Table of crystals that contain selenium with computed volume per atom and minimum direct gap

We computed volume per atom and minimum direct gap with rSCAN in GPAW 26.7.0 for 8 crystals that contain selenium, and the table gives the results.

| crystal | structure | volume per atom (Å³) | minimum direct gap (eV) |
|---|---|---|---|
| MgHgTeSe | R3m | 31.1 | 0.7 |
| KNbSe3 | R3m | 27.6 | 0.8 |
| BaSe | rock salt | 36.9 | 2.5 |
| CsLiSe | P4/nmm | 29.3 | 2.8 |
| RbLiSe | P4/nmm | 26.6 | 3.0 |
| KLiSe | P4/nmm | 24.3 | 3.2 |
| Be2SeS | P-4m2 | 15.8 | 3.2 |
| MgSe | wurtzite | 26.3 | 3.3 |

The largest minimum direct gap in the table belongs to MgSe (3.3 eV), the smallest to MgHgTeSe (0.7 eV). As a rule, crystals with a larger minimum direct gap here have a smaller volume per atom, though not every pair follows it.

Look at MgSe and Be2SeS to see that the rule is not strict: MgSe has a larger minimum direct gap (3.3 eV against 3.2 eV), but a larger volume per atom (26.3 Å³ against 15.8 Å³). Here the minimum direct gap decreases step by step as one element moves down its group: KLiSe 3.2 eV, RbLiSe 3.0 eV, CsLiSe 2.8 eV.